Films with (100) faces: work function and density of states near the Fermi level

The table below lists the work function and density of states near the Fermi level of 12 films with (100) faces, all calculated with PBE in CP2K. Structural relaxation was carried out earlier with PBEsol and not repeated for these calculations.

| crystal | crystal structure | film | work function (eV) | DOS within 0.2 eV of the Fermi level (states/eV per atom) |
|---|---|---|---|---|
| Hf2Cu(100) | I4/mmm | 7.8 Å | 3.487 | 1.0 |
| NbPd3(100) | I4/mmm | 7.8 Å | 4.566 | 0.9 |
| Mn2Sb(100) | P4/nmm | 7.7 Å | 4.043 | 0.9 |
| NbSiAs(100) | P4/nmm | 5.2 Å | 4.633 | 0.8 |
| TiSi(100) | Cmmm | 9.0 Å | 3.908 | 0.8 |
| TiW4(100) | C2/m | 12.8 Å | 4.443 | 0.7 |
| HfTiB2(100) | Pmn2_1 | 7.8 Å | 3.786 | 0.6 |
| BaIn4(100) | I4/mmm | 9.9 Å | 3.777 | 0.5 |
| Al2CoNi(100) | Pmma | 8.1 Å | 4.984 | 0.5 |
| NiSi(100) | Pnma | 10.2 Å | 4.746 | 0.4 |
| ZrCoH3(100) | Cmcm | 3.5 Å | 3.403 | 0.3 |
| Cu2AgSn(100) | Pmn2_1 | 8.9 Å | 4.564 | 0.3 |

Across the table, the work function does not follow the density of states near the Fermi level in any clear way.